# Crystals of space group Pm-3m that contain tellurium compared by density and mean nearest-neighbour distance

Using SevenNet at the SevenNet-l3i5 level, we computed the density and mean nearest-neighbour distance of 8 crystals of space group Pm-3m that contain tellurium. The table collects these results. The mean atomic mass in the table is not a result of the calculations. It follows from the formula alone.

```
crystal	density (g/cm³)	mean atomic mass (u)	mean nearest-neighbour distance (Å)
Pb4Te3S	7.7	155	3.229
Mg3TeC	3.9	43	2.434
Te5S3	5.6	92	2.999
Te3Se5	6.2	97	2.970
Sn3PbTe4	6.6	134	3.227
Ca4Te3Se	4.1	78	3.147
Te	6.5	128	3.197
SnPb3Te4	7.5	156	3.266
```

The density is highest for Pb4Te3S, at 7.7 g/cm³, and lowest for Mg3TeC, at 3.9 g/cm³. Crystals with a higher density mostly have a higher mean atomic mass as well, although this is a tendency rather than a strict rule.

A counterexample is found in Pb4Te3S and SnPb3Te4: 7.7 g/cm³ against 7.5 g/cm³ in density, so Pb4Te3S has the higher density, but 155 u against 156 u in mean atomic mass, so its mean atomic mass is lower. Recall that density equals mean atomic mass over volume per atom. Taking the mass in u and the volume in Å³, we multiply by 1.6605 to obtain g/cm³. Split the table into the 3 crystals that contain lead and the rest. The mean density is 7.3 g/cm³ in the first group and 5.3 g/cm³ in the second.